Calculated mean nearest-neighbour distance and band gap of films with (010) faces that contain oxygen

Calculations with PBEsol, run in VASP 6.6.1, supply the mean nearest-neighbour distance and band gap of the 11 films with (010) faces that contain oxygen in the table.

```
crystal          crystal structure                    film  mean nearest-neighbour distance (Å)  band gap (eV)
La3B3Se2O7(010)                  –  8 Å, Se at the surface                                1.650           1.60
Mg2SiO4(010)                  Pbam                   4.4 Å                                1.822           2.81
TiGeO4(010)                   Cmmm                  12.9 Å                                1.865           1.34
TaNbO5(010)                 P2_1/m                   9.6 Å                                1.884           2.04
ZrGeO4(010)                   Cmmm                  13.4 Å                                1.929           1.23
V3Mo3S2O10(010)                  –  10 Å, S at the surface                                1.951           0.00
TaInO4(010)                   P2/c                  11.6 Å                                1.954           3.08
TaNbW2O8(010)                 Cmm2                  10.5 Å                                1.957           0.00
HfWO4(010)                    Cmmm                   3.5 Å                                1.984           0.00
Ag3O4(010)                       –   9 Å, O at the surface                                2.001           0.00
MgCd3O4(010)                  Amm2                   4.3 Å                                2.052           0.00
```

Crystals with a larger band gap tend to have a smaller mean nearest-neighbour distance. One exception involves TaInO4(010) and TiGeO4(010). Although TaInO4(010) has the larger band gap, with 3.08 eV against 1.34 eV, its mean nearest-neighbour distance of 1.954 Å is larger than that of TiGeO4(010), 1.865 Å.